Formation energy and band gap for crystals that contain sulfur

Below are formation energy and band gap of 10 crystals that contain sulfur, all computed with PBEsol in GPAW.

```
crystal    structure  formation energy (eV/atom)  band gap (eV)
Cd4TeSe2S      P-42m                      −0.519          0.445
CdSnPbS3        I4mm                      −0.503          0.000
La8SeS7O4         Pm                      −2.704          1.888
BaAg2S2        P-3m1                      −0.896          0.790
LiCuS       P4_2/mmc                      −0.725          0.373
TaVS5           I4mm                      −0.424          0.000
MgZnS2          P3m1                      −1.108          2.381
Ca2CeWS6      P4/mmm                      −1.069          0.000
Sn4Se3S        Pm-3m                      −0.437          0.000
ZnHgS2        Pmn2_1                      −0.502          0.504
```

- The highest formation energy belongs to TaVS5 (−0.424 eV/atom), the lowest to La8SeS7O4 (−2.704 eV/atom).
- By and large, the crystals with the higher formation energy are those with the smaller band gap.
- Compare ZnHgS2 with Ca2CeWS6. With −0.502 eV/atom, ZnHgS2 has the higher formation energy (against −1.069 eV/atom), yet its band gap of 0.504 eV is larger than the 0.000 eV of Ca2CeWS6.